Computed linear thermal expansion coefficient at 300 K, elastic constant C11 and density for crystals of space group R-3m

We calculated the linear thermal expansion coefficient at 300 K, elastic constant C11 and density of 12 crystals of space group R-3m with PBEsol in VASP and list the results below.

<table>
<tr><th>crystal</th><th>linear thermal expansion at 300 K (×10⁻⁶/K)</th><th>C11 (GPa)</th><th>density (g/cm³)</th></tr>
<tr><td>K3Cu3As2</td><td>31</td><td>47</td><td>3.99</td></tr>
<tr><td>NiRu</td><td>9</td><td>506</td><td>11.03</td></tr>
<tr><td>K3Cu3P2</td><td>28</td><td>51</td><td>3.41</td></tr>
<tr><td>Li3Ga2</td><td>27</td><td>113</td><td>3.64</td></tr>
<tr><td>CdPbSe2</td><td>18</td><td>94</td><td>7.85</td></tr>
<tr><td>SiGe</td><td>4</td><td>165</td><td>3.93</td></tr>
<tr><td>LiCoSe2</td><td>17</td><td>155</td><td>5.67</td></tr>
<tr><td>Bi4S3</td><td>15</td><td>81</td><td>8.08</td></tr>
<tr><td>NaHF2</td><td>29</td><td>45</td><td>2.16</td></tr>
<tr><td>LiBiSe2</td><td>24</td><td>84</td><td>6.63</td></tr>
<tr><td>CoPdO2</td><td>6</td><td>333</td><td>8.13</td></tr>
<tr><td>ScInN2</td><td>9</td><td>385</td><td>6.56</td></tr>
</table>

Ordered by elastic constant C11, the crystals fall roughly into the reverse order of linear thermal expansion coefficient at 300 K. The trend does not hold for Li3Ga2 relative to Bi4S3. The elastic constant C11 is higher for Li3Ga2 (113 GPa) than for Bi4S3 (81 GPa), while the linear thermal expansion coefficient at 300 K is larger for Li3Ga2 (27 ×10⁻⁶/K) than for Bi4S3 (15 ×10⁻⁶/K). At the top of the linear thermal expansion coefficient at 300 K scale stands K3Cu3As2 with 31 ×10⁻⁶/K, at the bottom SiGe with 4 ×10⁻⁶/K.